For 6 crystals that contain phosphorus, the band gaps were calculated in Quantum ESPRESSO 7.5 with r2SCAN, and the table collects the results. The structures had been relaxed beforehand with PBEsol. The mean atomic mass followed directly from the chemical formula.

| crystal | structure | band gap (eV) | mean atomic mass (u) |
|---|---|---|---|
| YPO4 | I4_1/amd | 6.74 | 30.65 |
| BaZrP2O8 | P-3m1 | 4.60 | 34.87 |
| Mg3PCl3 | Pm-3m | 3.05 | 30.03 |
| Cu2PF | P-4m2 | 0.00 | 44.27 |
| LaMnPO | P4/nmm | 0.00 | 60.21 |
| Sc2PCl3 | P4/mmm | 0.00 | 37.87 |

For the crystals that contain oxygen, 3 in all, the mean band gap came to 3.78 eV. The others averaged 1.02 eV. A higher mean atomic mass tended to go with a smaller band gap. YPO4 and Mg3PCl3 went against this. YPO4 had the higher mean atomic mass, 30.65 u against 30.03 u, but its band gap, 6.74 eV, was larger than the 3.05 eV of Mg3PCl3.